For 7 crystals that contain chlorine, the net spin moment per atom and degree of spin polarisation near the Fermi level were calculated with LDA. The program used was Quantum ESPRESSO 7.5. The table below shows the results. The structures used here are not relaxed with the same method. They were relaxed earlier with rev-vdW-DF2. Only the mean atomic mass does not come from the calculations. It is computed from the formula.

```
crystal            mean atomic mass (u)  net moment per atom (μB)  degree of spin polarisation (%)
FeCl2 (CdI2 type)                 42.25                     1.333                            100.0
CrRuBr3Cl3 (R3)                   62.39                     0.257                             86.4
CrRuCl6 (R3)                      45.72                     0.251                             92.1
FeCl3 (P6_3/mcm)                  40.55                     0.250                             99.2
CrNiBr3Cl3 (R3)                   57.09                     0.225                             58.8
CoNiN2Cl2 (Amm2)                  36.09                     0.084                              0.7
ZrTiCl6 (P-31m)                   43.97                     0.070                             78.0
```

As a rule of thumb for this table, the higher the degree of spin polarisation near the Fermi level, the larger the net spin moment per atom. Not every pair of crystals follows it. FeCl3 and CrRuBr3Cl3 do not follow this tendency. FeCl3 has the higher degree of spin polarisation near the Fermi level (99.2 % against 86.4 %), but its net spin moment per atom is smaller (0.250 μB against 0.257 μB). The largest net spin moment per atom in the table belongs to FeCl2 (1.333 μB), and the smallest to ZrTiCl6 (0.070 μB). The degree of spin polarisation near the Fermi level of FeCl2 is 100.0 % and that of FeCl3 is 99.2 %, almost the same. Their net spin moments per atom, 1.333 μB and 0.250 μB, differ clearly.